Crystals of space group I-42d: volume per atom and density

I calculated the volume per atom and density of 10 crystals of space group I-42d with PBE, using VASP, and collected the results in the table below. The mean atomic mass follows from the chemical formula alone, so it is not a computed result.

| crystal | volume per atom (Å³) | mean atomic mass (u) | density (g/cm³) |
|---|---|---|---|
| B2AsN | 9.46 | 27.6 | 4.85 |
| ZnSnN2 | 13.95 | 53.0 | 6.31 |
| Ga2PN | 15.77 | 46.1 | 4.86 |
| AlBP2 | 15.81 | 24.9 | 2.62 |
| Ga2AsN | 16.80 | 57.1 | 5.64 |
| Ga2SbN | 18.99 | 68.8 | 6.02 |
| ZnSiP2 | 19.34 | 38.9 | 3.34 |
| Si3Ge | 21.18 | 39.2 | 3.08 |
| Hg | 34.83 | 200.6 | 9.56 |
| PbO | 35.70 | 111.6 | 5.19 |

On the whole, a higher mean atomic mass goes with a higher density in this table. PbO has a higher mean atomic mass than ZnSnN2 (111.6 u against 53.0 u), yet its density is lower (5.19 g/cm³ against 6.31 g/cm³). Compared with ZnSnN2, PbO is less dense although its atoms are heavier. Density equals the mean atomic mass divided by the volume per atom, and the volume per atom of PbO is 35.70 Å³, against 13.95 Å³ for ZnSnN2. That explains it. The tendency likewise fails for Si3Ge against B2AsN. The mean atomic mass is higher for Si3Ge (39.2 u) than for B2AsN (27.6 u), while the density is lower for Si3Ge (3.08 g/cm³) than for B2AsN (4.85 g/cm³). Its atoms taking up more room (21.18 Å³ per atom against 9.46 Å³ for B2AsN) is what makes Si3Ge the less dense crystal, even with its heavier atoms. Density is simply the mean atomic mass divided by the volume per atom. The mean density comes to 3.61 g/cm³ over the 3 crystals that contain phosphorus, and to 5.81 g/cm³ over all others. I find the highest density for Hg (9.56 g/cm³) and the lowest density for AlBP2 (2.62 g/cm³).